# Net spin moment per atom and work function of films with (0001) faces

The table below lists the net spin moment per atom and work function of 11 films with (0001) faces, all calculated with PBE in GPAW. For every crystal, the structure entering these calculations had first been relaxed with PBEsol.

| crystal | crystal structure | film | net moment per atom (μB) | work function (eV) |
|---|---|---|---|---|
| Mn3Sn(0001) | P6_3/mmc | 6.4 Å | 1.502 | 4.4 |
| CrMoSn4(0001) | – | 10 Å, Mo at the surface | 0.484 | 4.2 |
| CrWSn4(0001) | – | 10 Å, W at the surface | 0.491 | 4.3 |
| CoCu(0001) | – | 8 Å, Cu at the surface | 0.795 | 4.9 |
| LiFe6Ge4(0001) | R-3m | 12.7 Å | 0.918 | 4.7 |
| CoPd(0001) | – | 8 Å, Pd at the surface | 0.943 | 5.0 |
| Fe3Ge(0001) | P6_3/mmc | 4.2 Å | 1.692 | 4.3 |
| CoNi(0001) | – | 8 Å, Ni at the surface | 1.180 | 4.9 |
| CoIr(0001) | – | 8 Å, Ir at the surface | 0.933 | 5.4 |
| Co(0001) | hcp | 9.9 Å | 1.628 | 3.9 |
| CrSn2(0001) | – | 10 Å, Cr at the surface | 0.982 | 4.1 |

Of all entries, Co(0001) has the smallest work function at 3.9 eV, whereas CoIr(0001) reaches 5.4 eV, the largest work function listed. No clear relation between the work function and the net spin moment per atom is apparent in this table. Averaged over the 3 entries that contain chromium, the work function is 4.2 eV, whereas the remaining crystals average 4.7 eV.